Data: minimum optical phonon frequency, mean nearest-neighbour distance, maximum zone-centre phonon frequency without LO shift and formation energy of crystals that contain silicon

Calculated minimum optical phonon frequency, mean nearest-neighbour distance, maximum zone-centre phonon frequency without LO shift and formation energy of 16 crystals that contain silicon are given below. Method: MACE-MPA-0. Program: MACE 0.3.16.

<table>
<tr><th>crystal</th><th>min. optical phonon at Γ (cm⁻¹)</th><th>mean nearest-neighbour distance (Å)</th><th>max. phonon at Γ, no LO shift (cm⁻¹)</th><th>formation energy (eV/atom)</th></tr>
<tr><td>NiWSi2 (P4/mmm)</td><td>59</td><td>2.55</td><td>301</td><td>-0.177</td></tr>
<tr><td>Ru6Si2Ge (P-62m)</td><td>56</td><td>2.40</td><td>417</td><td>-0.156</td></tr>
<tr><td>Zr2SiGeTe8 (Pmmm)</td><td>-51</td><td>2.79</td><td>204</td><td>-0.271</td></tr>
<tr><td>ZnSiO3 (Imm2)</td><td>101</td><td>1.86</td><td>836</td><td>-2.198</td></tr>
<tr><td>NiPd3Pt4Si8 (Pm)</td><td>48</td><td>2.42</td><td>374</td><td>-0.613</td></tr>
<tr><td>CoNi2PdSi8 (Cm)</td><td>59</td><td>2.34</td><td>342</td><td>-0.347</td></tr>
<tr><td>CdSi2PbO7 (C2)</td><td>60</td><td>1.75</td><td>1038</td><td>-2.102</td></tr>
<tr><td>W2MoSi6 (C222)</td><td>127</td><td>2.55</td><td>430</td><td>-0.354</td></tr>
<tr><td>ZrTaSi2 (Pmc2_1)</td><td>86</td><td>2.54</td><td>402</td><td>-0.673</td></tr>
<tr><td>CoNiPtSi6 (P3m1)</td><td>44</td><td>2.33</td><td>363</td><td>-0.415</td></tr>
<tr><td>ZrTa2SiO8 (P-4m2)</td><td>-183</td><td>1.98</td><td>656</td><td>-2.669</td></tr>
<tr><td>Ti4SiGe3 (Cm)</td><td>99</td><td>2.57</td><td>318</td><td>-0.467</td></tr>
<tr><td>PdMoSi (half-Heusler)</td><td>218</td><td>2.52</td><td>272</td><td>0.120</td></tr>
<tr><td>CoNiPd2Si2Sn2 (Pm)</td><td>71</td><td>2.39</td><td>321</td><td>-0.272</td></tr>
<tr><td>SnSiO4 (P6_3mc)</td><td>-133</td><td>1.67</td><td>1084</td><td>-2.127</td></tr>
<tr><td>ZrPtSi2Ge2 (C2)</td><td>-64</td><td>2.64</td><td>239</td><td>-0.235</td></tr>
</table>

In most cases, the higher the formation energy, the lower the maximum zone-centre phonon frequency without LO shift. The tendency does not hold for Ru6Si2Ge and Ti4SiGe3. Although the formation energy of Ru6Si2Ge (-0.156 eV/atom) is higher than that of Ti4SiGe3 (-0.467 eV/atom), its maximum zone-centre phonon frequency without LO shift (417 cm⁻¹) is higher than that of Ti4SiGe3 (318 cm⁻¹). The 4 crystals that contain oxygen have a mean formation energy of -2.274 eV/atom, the others one of -0.322 eV/atom. Imaginary phonon frequencies appear in the table with a minus sign. A structure with such a frequency is not stable in the form computed. Calculations of this kind do not determine which crystals can be made. Some of those listed exist only on paper.